Given below: ionisation energy, band gap and electron affinity of 19 single layers. All values were calculated with PBEsol, using GPAW.

```
crystal,ionisation energy (eV),band gap (eV),electron affinity (eV)
SnPHO3,5.855,4.1,1.80
Al3BN4,5.445,3.0,2.46
In2SbBr,4.620,1.1,3.53
W3Se4S2,5.293,1.7,3.58
AlGaTe2,4.973,1.4,3.60
CaAl2S4,5.351,1.7,3.69
Al4Ga2Se5S,5.963,2.1,3.88
B2AsN,5.191,1.1,4.04
GeSnPBr,5.202,0.8,4.42
Pt3SnSe8,5.551,1.0,4.59
NbHgSeS2,5.989,1.3,4.64
HfPtSnSe6,5.532,0.7,4.85
Sc2Se3,6.224,1.3,4.96
CrPS4,5.648,0.6,5.03
Hf2PtSnS8,6.268,0.9,5.35
ZrSnO4,8.022,2.7,5.36
ZrHfSnS6,6.498,1.0,5.49
HfSn3Se2S6,6.376,0.5,5.85
CdSbO3,6.162,0.3,5.90
```

Crystals with a higher ionisation energy mostly have a larger electron affinity as well. SnPHO3 and B2AsN go against this. SnPHO3 has the higher ionisation energy (5.855 eV against 5.191 eV), yet its electron affinity is smaller: 1.80 eV against 4.04 eV.

The electron affinity is largest for CdSbO3 (5.90 eV) and smallest for SnPHO3 (1.80 eV). Mean electron affinity: 5.38 eV for the 4 crystals that contain hafnium, 4.10 eV for the rest.